### Summary: density of states near the Fermi level and work function of films with (11-20) faces

I calculated the density of states near the Fermi level and work function of 17 films with (11-20) faces with PBE, using CP2K, and the values are collected below. The geometries used here had been relaxed with PBEsol in advance.

```
crystal            crystal structure                    film  DOS within 0.2 eV of the Fermi level (states/eV per atom)  work function (eV)
Zr2SnC(11-20)               P6_3/mmc                   5.0 Å                                                        0.6                 3.3
BaPtSb(11-20)                  P-6m2                   4.5 Å                                                        0.9                 3.4
Ti2NO(11-20)                    R-3m                   6.0 Å                                                        0.8                 2.9
FePt(11-20)                     R-3m                   5.4 Å                                                        0.9                 4.5
CoNiSbAs(11-20)                 P3m1                   7.4 Å                                                        0.8                 4.7
Ti3Ta2NbC3(11-20)                  –  9 Å, Nb at the surface                                                        0.8                 3.2
TiNbAlC(11-20)                 P-6m2                   4.6 Å                                                        0.8                 3.7
NbCu(11-20)                NiAs type                   6.0 Å                                                        1.0                 3.9
CoNiO2(11-20)                   R-3m                   5.6 Å                                                        0.8                 4.4
NiRu2(11-20)                   P-3m1                   6.6 Å                                                        1.4                 4.4
Nb2CoCuSn2(11-20)               P3m1                   6.5 Å                                                        0.8                 4.5
TiWC2(11-20)                    R-3m                   6.1 Å                                                        0.4                 4.2
ZrHfC2(11-20)                   R-3m                   9.8 Å                                                        0.3                 3.4
RhMo(11-20)                  WC type                   8.2 Å                                                        1.2                 4.5
HfVN2(11-20)                   P-6m2                   8.8 Å                                                        0.5                 3.8
Ti3Ta2AlC3(11-20)                  –  9 Å, Al at the surface                                                        0.6                 3.9
LiOsO3(11-20)                   R-3c                   5.1 Å                                                        0.6                 5.1
```

At the top of the range in work function is LiOsO3(11-20) with 5.1 eV, at the bottom Ti2NO(11-20) with 2.9 eV. Knowing the density of states near the Fermi level of a crystal here says little about its work function.